Each row of the table is one of 8 crystals of space group R-3m that contain fluorine. The columns give the static permittivity and elastic constant C33 from PBE calculations. VASP 6.6.1 was used for all of them.

| crystal | static relative permittivity | C33 (GPa) |
|---|---|---|
| BaSrF4 | 8.44 | 95.14 |
| KYF4 | 9.19 | 70.16 |
| NaInF4 | 9.54 | 79.59 |
| Cs2IF | 11.20 | 21.87 |
| CsNaF2 | 11.45 | 51.86 |
| NaBiF4 | 20.30 | 52.89 |
| Sr2NF | 25.51 | 84.17 |
| CdSnF4 | 45.40 | 115.60 |

The highest static permittivity in the table is that of CdSnF4. The lowest is that of BaSrF4. In this table, knowing the static permittivity of a crystal tells us little about its elastic constant C33.